### Table of ionisation energy, electron affinity, minimum direct gap and mean nearest-neighbour distance for films with (110) faces

For 7 films with (110) faces, ionisation energy, electron affinity, minimum direct gap and mean nearest-neighbour distance were computed using PBEsol in VASP, and the results are collected below.

| crystal | crystal structure | film | ionisation energy (eV) | electron affinity (eV) | minimum direct gap (eV) | mean nearest-neighbour distance (Å) |
|---|---|---|---|---|---|---|
| Cd2SeS(110) | – | 9 Å, S at the surface | 5.854 | 4.49 | 1.37 | 2.5160 |
| AlSb(110) | – | 13 Å, Sb at the surface | 4.854 | 4.29 | 1.15 | 2.6609 |
| HfSiO4(110) | I4_1/amd | 4.7 Å | 7.873 | 3.87 | 4.00 | 1.7282 |
| Be3Te2S(110) | – | 12 Å, S at the surface | 5.093 | 3.61 | 1.75 | 2.2565 |
| MgSiN2(110) | I-42d | 8.1 Å | 5.349 | 2.82 | 2.67 | 1.7924 |
| CaSO4(110) | F-43m | 9.0 Å | 6.650 | 2.44 | 4.21 | 1.5841 |
| La2YCu3O6(110) | C2/m | 10.8 Å | 3.872 | 1.59 | 2.29 | 1.9093 |

The minimum direct gap ranges from 1.15 eV for AlSb(110) to 4.21 eV for CaSO4(110). Sorted by mean nearest-neighbour distance, the crystals stand in exactly the reverse order to that by minimum direct gap. The 3 crystals that contain oxygen have a mean minimum direct gap of 3.50 eV. The others average 1.73 eV.